Surface energy and mean nearest-neighbour distance of films with (100) faces

Using PET-OMAD-S as implemented in UPET, we computed the surface energy and mean nearest-neighbour distance of 8 films with (100) faces, and the table shows them side by side.

```
crystal        crystal structure    film  surface energy (J/m²)  mean nearest-neighbour distance (Å)
Cs5Br4Cl(100)               I4/m  11.3 Å                    0.1                                 3.43
ScAg2(100)                I4/mmm   8.9 Å                    1.6                                 2.84
YCuAsP(100)               P4/nmm   5.7 Å                    1.4                                 2.52
Na3PSe4(100)             P-42_1c  18.4 Å                    0.3                                 2.49
PdPtGe2(100)              Pmn2_1   5.5 Å                    1.3                                 2.47
Zn5Se3S2(100)              I-4m2   4.0 Å                    0.4                                 2.30
ZrHfN(100)                Pmn2_1   6.5 Å                    2.3                                 2.12
WO3(100)                  P4/ncc   8.0 Å                    0.9                                 1.78
```

At the top stands Cs5Br4Cl(100), whose mean nearest-neighbour distance of 3.43 Å is the largest in the table. At the other end lies WO3(100), at 1.78 Å. No clear link between surface energy and mean nearest-neighbour distance emerges from these rows.